Density, volume per atom and band gap for a set of crystals that contain bismuth

The following table gathers 15 crystals that contain bismuth, together with their density, volume per atom and band gap as calculated at the HSE06 level in the unnamed code. Unlike the other columns, the mean atomic mass was not calculated but simply follows from the formula of each crystal.

| crystal | density (g/cm³) | volume per atom (Å³) | mean atomic mass (u) | band gap (eV) |
|---|---|---|---|---|
| Sr2ScBiO6 (R-3) | 6.36 | 13.72 | 53 | 4.0 |
| Ba2TaBiO6 (Fm-3m) | 7.96 | 15.86 | 76 | 3.7 |
| Ba2TaBiO6 (C2/m) | 8.05 | 15.68 | 76 | 3.5 |
| YBiSeO2 (Cmcm) | 7.60 | 17.86 | 82 | 2.3 |
| Bi2SO2 (I4/mmm) | 9.15 | 17.50 | 96 | 1.6 |
| LaBiTeO2 (I4mm) | 7.99 | 21.11 | 101 | 1.4 |
| Bi2TeO2 (I4/mmm) | 9.55 | 20.08 | 116 | 0.3 |
| La2BiO2 (I4/mmm) | 7.31 | 23.58 | 104 | 0.0 |
| MgSn2Bi2 (R-3m) | 7.55 | 29.89 | 136 | 0.0 |
| In2AuBiSe2 (I-4m2) | 7.08 | 31.03 | 132 | 0.0 |
| Li2In4Bi2Se3S (C2) | 5.47 | 29.34 | 97 | 0.0 |
| InBi (P4/nmm) | 8.78 | 30.61 | 162 | 0.0 |
| Lu2BiN (P4/nmm) | 10.80 | 22.03 | 143 | 0.0 |
| Ni4Sn2BiSb (I4/mmm) | 9.20 | 18.12 | 100 | 0.0 |
| In2CuBiSe2 (I-4m2) | 6.30 | 29.02 | 110 | 0.0 |

As a rule, though not without exceptions, the crystals whose volume per atom is larger are those whose band gap is smaller. You can see an exception in LaBiTeO2 and Ni4Sn2BiSb: LaBiTeO2 has the larger volume per atom of the two, 21.11 Å³ compared with 18.12 Å³, and still its band gap (1.4 eV) is larger than that of Ni4Sn2BiSb (0.0 eV).